**Maximum atomic spin moment and defect formation energy computed for point defects in crystals that contain phosphorus**

Calculations with PBEsol in GPAW yielded the maximum atomic spin moment and defect formation energy of 8 point defects in crystals that contain phosphorus, which are listed below.

| crystal | crystal structure | defect | max. spin moment of an atom (μB) | defect formation energy (eV) |
|---|---|---|---|---|
| Na3AlP2 | Ibam | Al vacancy, cell of 23 atoms | 0.218 | 4.352 |
| Al4AsP3 | R3m | Al interstitial, cell of 49 atoms | 0.070 | 3.547 |
| K4Na4AsPCl2 | Pm | Na vacancy (next to 3 Cl and 1 P), cell of 23 atoms | 0.098 | 0.474 |
| Al2PN | P3m1 | P vacancy, −2% biaxial strain in the (0001) plane, cell of 35 atoms | 0.129 | 0.584 |
| B2PN | Cm | P vacancy (site 2 of 3), cell of 35 atoms | 0.114 | 2.595 |
| Al6InP7 | R3m | Al vacancy (site 3 of 6), cell of 41 atoms | 0.192 | 5.113 |
| Al4SbAs2P | Pmm2 | P vacancy, cell of 31 atoms | 0.077 | 3.894 |
| TiP2S6 | Fdd2 | P-on-S antisite (site 2 of 3), cell of 36 atoms | 0.235 | 2.139 |

Among the crystals considered, the Al vacancy in Al6InP7 has the highest defect formation energy (5.113 eV) and the Na vacancy in K4Na4AsPCl2 the lowest (0.474 eV). A comparison of the maximum atomic spin moment with the defect formation energy reveals no clear trend for the crystals listed. All defects are neutral, and their energies refer to the exchange of atoms with the pure elements.